Calculated maximum shift of a host atom and gap between filled and empty levels of germanium interstitials in crystals that contain germanium

We look at 8 germanium interstitials in crystals that contain germanium in this table. The columns hold the maximum shift of a host atom and gap between filled and empty levels. Every value was calculated with VASP using r2SCAN.

```
crystal,crystal structure,defect,max. shift of a host atom (Å),gap between filled and empty levels (eV)
SiGe3O8,C2,"Ge interstitial, cell of 25 atoms",1.63,3.0
MgGeN2,R3m,"Ge interstitial, cell of 29 atoms",1.61,1.4
SiGe,zinc blende,"Ge interstitial, cell of 33 atoms",1.41,0.4
Si2Ge,Pm,"Ge interstitial, cell of 25 atoms",1.30,0.0
Si3Ge3N8,P31c,"Ge interstitial, cell of 29 atoms",0.31,1.3
Si10GeSn,Cm,"Ge interstitial, cell of 37 atoms",0.15,0.0
Si3Ge,Imm2,"Ge interstitial, cell of 33 atoms",0.15,0.0
Si3Ge5,P-43m,"Ge interstitial, cell of 33 atoms",0.14,0.0
```

A rough rule holds in this set. A larger gap between filled and empty levels tends to come with a larger maximum shift of a host atom. Treat it as a tendency only. The trend does not hold for every pair. Compare the Ge interstitial in Si3Ge3N8 with the Ge interstitial in SiGe. The gap between filled and empty levels of the Ge interstitial in Si3Ge3N8 is 1.3 eV, that of the Ge interstitial in SiGe is 0.4 eV. But the maximum shift of a host atom of the Ge interstitial in Si3Ge3N8 is smaller, at 0.31 Å against 1.41 Å.